Crystals that contain hafnium: minimum direct gaps

The minimum direct gaps of 15 crystals that contain hafnium were calculated with optB88-vdW in CP2K 2026.2 and are listed below. The crystal structures were relaxed beforehand with r2SCAN. The mean atomic mass is not a calculated result. It follows from the formula.

| crystal | structure | minimum direct gap (eV) | mean atomic mass (u) |
|---|---|---|---|
| HfSnS4 | Imma | 0.41 | 70.91 |
| LiHfTiBiO6 | F-43m | 1.47 | 53.83 |
| MgHfIn2O6 | P-3m1 | 1.56 | 52.84 |
| HfSn3O8 | Cmmm | 1.96 | 55.22 |
| HfSn3O8 | I-42m | 2.01 | 55.22 |
| Sr2HfTiO6 | P4/mmm | 2.24 | 49.76 |
| HfTiO4 | I-4m2 | 2.51 | 48.39 |
| HfSnO4 | P-42_1m | 2.77 | 60.20 |
| Zr4HfO10 | Immm | 3.51 | 46.89 |
| Zr3HfO8 | Cmmm | 3.65 | 48.35 |
| HfO2 | Pbca | 3.98 | 70.16 |
| HfSiO4 | Fmmm | 4.11 | 45.10 |
| ZrHf3O8 | Amm2 | 4.52 | 62.89 |
| HfGeO4 | I4_1/a | 4.55 | 52.52 |
| HfO2 | P4_2/nmc | 4.89 | 70.16 |

In this table, mean atomic mass and minimum direct gap show no clear relation. The largest minimum direct gap belongs to HfO2 (P4_2/nmc), at 4.89 eV. The smallest belongs to HfSnS4, at 0.41 eV. Mean minimum direct gap: 1.79 eV for the 4 crystals that contain tin, 3.36 eV for the rest.